## Effective electron mass and band gap of crystals that contain oxygen

The numbers below are calculated, not measured. They give effective electron mass and band gap for 9 crystals that contain oxygen, from RPBE+D3 runs in GPAW 26.7.0. Before these runs, the structures were relaxed with a different method, PBEsol.

| crystal | structure | electron mass (mₑ) | band gap (eV) |
|---|---|---|---|
| SiO2 | P3_221 | 0.508 | 6.1 |
| Ca2MgP2H4O10 | P-1 | 0.488 | 5.9 |
| Si3GeO8 | C2/m | 0.441 | 4.0 |
| MgO | rock salt | 0.346 | 4.8 |
| SnO2 | P3_221 | 0.337 | 1.9 |
| Mg3CdO4 | Amm2 | 0.331 | 1.9 |
| Si2GeSnO8 | Cmm2 | 0.314 | 2.5 |
| MgZn2CdO4 | Amm2 | 0.205 | 0.9 |
| Zn3CdO4 | Amm2 | 0.126 | 0.5 |

Crystals with a larger band gap mostly have a larger effective electron mass as well. It's a tendency, not a rule. SnO2 and Si2GeSnO8 are a counterexample. With 2.5 eV against 1.9 eV, Si2GeSnO8 has the larger band gap. But its effective electron mass is smaller: 0.314 mₑ, against 0.337 mₑ for SnO2.